## The band gaps of crystals of two elements

We calculated the band gaps of 6 crystals of two elements with r2SCAN in VASP. The table reports the results. The crystal structures had been relaxed beforehand with a different method, PBE. The formula alone fixes the mean atomic mass listed in the table.

\begin{tabular}{lrrr}
\hline
crystal & structure & mean atomic mass (u) & band gap (eV) \\
\hline
CaF2 & Pmc2\_1 & 26 & 6.9 \\
ZrO2 & I4\_1/amd & 41 & 4.4 \\
Nb2O5 & Cmmm & 38 & 1.9 \\
FePb & P2\_13 & 132 & 0.0 \\
WN & NiAs type & 99 & 0.0 \\
NbP & rock salt & 62 & 0.0 \\
\hline
\end{tabular}

On the whole, the crystals with the higher mean atomic mass are those with the smaller band gap. One exception is ZrO2. Its mean atomic mass of 41 u exceeds the 38 u of Nb2O5, but its band gap (4.4 eV) is larger than that of Nb2O5 (1.9 eV).